## Summary of maximum atomic spin moments in crystals of space group F-43m

This table covers 11 crystals of space group F-43m. Their maximum atomic spin moments were calculated in the unnamed code at the r2SCAN level. Geometries were relaxed with PBEsol before the runs reported here. No calculation is needed for the mean atomic mass, which the formula fixes.

| crystal | max. spin moment of an atom (μB) | mean atomic mass (u) |
|---|---|---|
| V4InAuSe8 | 1.9 | 81.95 |
| Cr4InAuTe8 | 3.1 | 110.04 |
| BaSrFeBiO6 | 2.7 | 58.58 |
| Cr4InAuSe8 | 2.9 | 82.25 |
| InFe4AuSe8 | 2.1 | 83.35 |
| LaTbCo4 | 5.9 | 88.93 |
| YScFe4 | 2.3 | 59.54 |
| Cr4InAuS8 | 2.7 | 55.45 |
| Cr4InAgSe8 | 2.9 | 75.89 |
| GdInPt4 | 7.0 | 175.40 |
| NbMnTlCo | 3.3 | 102.79 |

Of all entries, GdInPt4 has the largest maximum atomic spin moment, at 7.0 μB, and V4InAuSe8 the smallest, at 1.9 μB. Broadly, a higher mean atomic mass goes with a larger maximum atomic spin moment in this set.

V4InAuSe8 runs against this trend: its mean atomic mass is higher than that of Cr4InAuS8 (81.95 u against 55.45 u), yet its maximum atomic spin moment, at 1.9 μB, is smaller than the 2.7 μB of Cr4InAuS8. For the 5 crystals that contain gold, the mean maximum atomic spin moment is 2.5 μB, compared with 4.0 μB for all other entries.